Listed below are 9 crystals of space group C2/m together with their minimum optical phonon frequency, Young's modulus and maximum zone-centre phonon frequency without LO shift, as obtained from calculations with rigid-ion Morse in LAMMPS.

```
crystal	min. optical phonon at Γ (cm⁻¹)	Young's modulus (GPa)	max. phonon at Γ, no LO shift (cm⁻¹)
Zr3GeO8	168.51	319.6	955
Mg4ZnO5	162.20	257.8	665
MgCo3O4	147.39	240.0	681
Mg4ZrTiO8	154.55	166.2	841
Ca2Ge3O8	102.24	154.9	877
Sr4GeSnO8	97.33	154.0	878
SrCa3O4	134.95	146.9	534
BaCa3O4	110.82	127.6	527
MgTiO3	112.17	103.2	815
```

As a rule, though not without exceptions, a higher minimum optical phonon frequency is accompanied by a higher Young's modulus. The trend does not hold for all pairs. The minimum optical phonon frequency of MgTiO3 is higher than that of Sr4GeSnO8 (112.17 cm⁻¹ against 97.33 cm⁻¹), but its Young's modulus is lower (103.2 GPa against 154.0 GPa). Averaged over the 3 crystals that contain calcium, the Young's modulus is 143.1 GPa. The average for the other crystals is 206.8 GPa.